Calculations with WC in PySCF gave the minimum direct gaps of 8 crystals of space group P-3m1. These values are collected in the table. Before these calculations, the structures had been relaxed with PBE. The mean atomic mass is not a calculated result. It follows from the formula.

```
crystal    mean atomic mass (u)  minimum direct gap (eV)
ScAlCu2O4                    33                      2.2
AlGaCu2O4                    36                      1.9
Zr2GeO6                      39                      2.2
AlInCu2O4                    42                      1.2
Zr2HfO6                      51                      3.7
La2O3                        65                      3.8
Lu2O3                        80                      3.7
BaCd2P2                      85                      0.5
```

For La2O3, the minimum direct gap is 3.8 eV. No other crystal here reaches that. At the other end stands BaCd2P2, with 0.5 eV. The mean atomic mass and the minimum direct gap are not clearly related here. The calculations cover crystals that may not all be makeable. Some exist only on paper.